Calculated ionisation energy, electron affinity and band gap of films that contain lead

Using GPAW 26.7.0, I obtained the ionisation energy, electron affinity and band gap of 12 films that contain lead at the LDA level. These calculated values are listed in the table. All calculations start from structures that I relaxed previously with PBE.

| crystal | crystal structure | film | ionisation energy (eV) | electron affinity (eV) | band gap (eV) |
|---|---|---|---|---|---|
| Si5PbC6(10-10) | P31m | 9.6 Å | 6.10 | 4.611 | 1.49 |
| Pb2O3(010) | P2_1/c | 11.5 Å | 5.26 | 4.481 | 0.78 |
| CdPbTe2(100) | Pmn2_1 | 9.1 Å | 5.23 | 4.456 | 0.77 |
| SiGe2Pb(100) | Pmn2_1 | 4.2 Å | 4.50 | 4.088 | 0.41 |
| Pb5Se3S2(110) | C2/m | 12.3 Å | 4.84 | 4.034 | 0.80 |
| PbS(001) | rock salt | 15.0 Å | 4.69 | 3.974 | 0.72 |
| Pb2SeS(110) | P4mm | 18.4 Å | 4.82 | 3.955 | 0.87 |
| Pb2TeSe(11-20) | R-3m | 9.0 Å | 4.88 | 3.878 | 1.00 |
| Pb5TeS4(110) | C2/m | 8.2 Å | 4.91 | 3.875 | 1.03 |
| CdPbTeSe(11-20) | R3m | 8.7 Å | 5.27 | 3.712 | 1.56 |
| SnPb2SeS2(11-20) | P3m1 | 4.3 Å | 4.91 | 3.577 | 1.33 |
| PbF2(111) | fluorite | 6.9 Å | 6.65 | 2.363 | 4.29 |

The ionisation energy and the band gap broadly go together in this table. A higher ionisation energy usually comes with a larger band gap. The trend breaks down for Pb2O3(010) relative to Pb2TeSe(11-20). Its ionisation energy is higher, at 5.26 eV against 4.88 eV, but its band gap is smaller, at 0.78 eV against 1.00 eV. Of the crystals in the table, PbF2(111) has the largest band gap, 4.29 eV, and SiGe2Pb(100) has the smallest, 0.41 eV.